### Longitudinal speed of sound and band gap of crystals that contain osmium

This table holds calculated longitudinal speed of sound and band gap for 7 crystals that contain osmium. The method was PBE, and the program CP2K.

| crystal | structure | longitudinal speed of sound (km/s) | band gap (eV) |
|---|---|---|---|
| OsP2 | Pnnm | 6.754 | 0.8 |
| OsAs2 | Pnnm | 5.472 | 0.5 |
| RuOsAs4 | P2/m | 5.683 | 0.4 |
| TiOsTe | half-Heusler | 4.834 | 0.3 |
| OsO3 | ReO3 type | 7.291 | 0.0 |
| AlOs2Mo | Heusler | 5.500 | 0.0 |
| LaYMgOs | F-43m | 3.596 | 0.0 |

A plot of the longitudinal speed of sound against the band gap for these crystals would show no clear trend.